# Crystals of space group P-6m2 that contain nitrogen: Poisson's ratio, Debye temperature, lattice parameter a and shear modulus

The table below lists the Poisson's ratio, Debye temperature, lattice parameter a and shear modulus of 9 crystals of space group P-6m2 that contain nitrogen, all calculated with SevenNet-0 in SevenNet.

```
crystal  Poisson's ratio  elastic Debye temperature (K)   a (Å)  shear modulus (GPa)
TiV2CN2            0.421                            446  2.8710                   43
TiW2CN2            0.398                            396  2.8982                   80
Nb3MoN4            0.388                            433  2.9784                   67
VMo2N3             0.355                            545  2.8344                   98
ZrVN2              0.349                            562  3.0224                   91
TiTaCN             0.327                            476  2.9835                   97
HfTiN2             0.311                            527  3.0487                  120
TaNbCN             0.311                            492  3.0254                  121
TiNbN2             0.307                            700  2.9301                  142
```

The shear modulus and the Poisson's ratio tend to move in opposite directions in this table, although not without exception. Not every pair follows this. The Poisson's ratio of TiW2CN2 (0.398) is higher than that of Nb3MoN4 (0.388), even though TiW2CN2 has a higher shear modulus, 80 GPa against 67 GPa. The 3 crystals that contain vanadium have a mean shear modulus of 77 GPa, while the rest have a mean of 104 GPa. Whether every one of these crystals can be made is not something these calculations reveal, and some exist only on paper.